### Results for crystals with the cubic perovskite structure that contain fluorine: band gaps

Using Elk at the LDA level, we calculated the band gaps of 8 crystals with the cubic perovskite structure that contain fluorine. The results are tabulated below. Structural relaxation was carried out separately, using PBE, before the properties were calculated. The mean atomic mass is derived from the formula alone and is included for reference.

```
crystal	mean atomic mass (u)	band gap (eV)
NaMgF3	20.86	5.638
KMgF3	24.08	6.634
RbMgF3	33.35	6.615
CsMgF3	42.84	6.381
CsSrF3	55.50	5.857
CsCdF3	60.46	2.963
CsHgF3	78.10	0.443
CsPbF3	79.42	2.809
```

On the whole, the mean atomic mass tends to fall as the band gap rises. The tendency does not hold for RbMgF3 and NaMgF3. The band gap is 6.615 eV for RbMgF3 and 5.638 eV for NaMgF3, while the mean atomic mass is 33.35 u and 20.86 u respectively, so the mean atomic mass of RbMgF3 is higher. The mean band gap is 6.317 eV among the 4 crystals that contain magnesium and 3.018 eV among the rest. With LDA, calculated band gaps tend to fall below the measured values.